**Crystals that contain lead: calculated mean nearest-neighbour distance, density and formation energy**

Calculations with AM05, carried out in VASP, provide the mean nearest-neighbour distance, density and formation energy of the 14 crystals that contain lead listed below.

```
crystal     structure  mean nearest-neighbour distance (Å)  density (g/cm³)  formation energy (eV/atom)
SiPb            I-4m2                               2.8730             8.33                       0.531
CdPbH4         P4/mmm                               2.2454             7.33                       0.493
CuPbH4         P4/mmm                               1.8425             7.92                       0.485
Ga4Pb          P4/nbm                               2.7952             7.55                       0.074
Pt4GePb         P-6m2                               2.6451            17.84                      -0.038
Nb6GaPb          Pm-3                               2.6272             9.69                      -0.052
CaZn2Pb2       P4/nmm                               2.8791             7.71                      -0.091
LiSnPb       P6_3/mmc                               3.0972             7.16                      -0.108
HgPbS2           R-3m                               2.8076             8.53                      -0.223
Li7Pb2           Cmmm                               2.8037             4.58                      -0.286
CdPbTeSe          R3m                               2.9567             7.84                      -0.387
CaLiPb          P-6m2                               3.0086             5.51                      -0.453
SnPb4Se2S3     I4/mmm                               2.9351             7.47                      -0.469
SnPb3S4          C2/m                               2.9094             7.13                      -0.471
```

In general, crystals with a larger mean nearest-neighbour distance have a lower formation energy, although the relation is not strict. The tendency is not followed by SiPb and Nb6GaPb. Here SiPb has the larger mean nearest-neighbour distance, 2.8730 Å compared with 2.6272 Å, while its formation energy of 0.531 eV/atom is higher than the value of -0.052 eV/atom for Nb6GaPb. A mean formation energy of -0.388 eV/atom is obtained for the 3 crystals that contain sulfur, against 0.015 eV/atom for all others. The mean nearest-neighbour distance is nearly the same for SiPb and SnPb3S4 (2.8730 Å and 2.9094 Å), but their formation energies differ clearly, at 0.531 eV/atom and -0.471 eV/atom.